This entry recorded the volume per atom, density of states at the Fermi level, formation energy and lattice parameter c of 10 crystals of the WC type. All values were calculated at the PBEsol level with VASP.

```
crystal  volume per atom (Å³)  DOS at the Fermi level (states/eV per atom)  formation energy (eV/atom)   c (Å)
YNb                     22.48                                          1.2                      0.4873  5.2342
TiCu                    13.75                                          1.1                      0.1004  4.5272
CuRh                    12.71                                          1.3                      0.1116  4.2606
MnPd                    14.49                                          0.5                      0.0858  4.2320
CoRh                    12.27                                          1.2                      0.0679  4.1347
AlRh                    13.85                                          0.7                     −0.7827  3.8321
HfN                     11.64                                          0.8                     −1.5728  2.8756
TaC                     11.34                                          0.8                     −0.2450  2.8587
MoC                     10.18                                          0.2                     −0.2250  2.8072
VN                       8.36                                          0.1                     −1.4059  2.6235
```

The crystals with the larger lattice parameter c generally also had the higher formation energy. The tendency did not hold for AlRh and MoC. With a larger lattice parameter c (3.8321 Å against 2.8072 Å), AlRh nevertheless had the lower formation energy of the two (−0.7827 eV/atom against −0.2250 eV/atom). The formation energy ranged from −1.5728 eV/atom for HfN to 0.4873 eV/atom for YNb.